Using SevenNet 0.13.0 with SevenNet-l3i5, I obtained the elastic constant C33 and volume per atom of 11 crystals that contain aluminium, listed in the table below.

| crystal | structure | C33 (GPa) | volume per atom (Å³) |
|---|---|---|---|
| AlGaInAs3 | P3m1 | 102.2 | 25.696 |
| Al3S2 | R32 | 80.5 | 24.453 |
| MnAlPb | P4/nmm | 47.5 | 18.414 |
| BaAlGaO3F2 | P-62c | 143.0 | 13.636 |
| Al3NiPtRh | P4mm | 190.3 | 13.540 |
| AlCuPtRu2 | I4mm | 327.2 | 13.486 |
| Al2Co | CdI2 type | 203.7 | 13.052 |
| Al2Co2Cu | I4/mmm | 175.5 | 12.388 |
| AlGa2AsN4 | P-42m | 205.3 | 12.169 |
| AlNi2 | I4/mmm | 225.3 | 11.540 |
| Ce2TiAlO6 | P4/mmm | 302.3 | 11.500 |

As a rule, though with some exceptions, I find a smaller volume per atom for crystals whose elastic constant C33 is higher. This does not hold for AlCuPtRu2 and AlGa2AsN4. Although the elastic constant C33 of AlCuPtRu2 is higher (327.2 GPa compared with 205.3 GPa), its volume per atom of 13.486 Å³ is larger than the 12.169 Å³ of AlGa2AsN4. In this set, the elastic constant C33 is highest for AlCuPtRu2 and lowest for MnAlPb.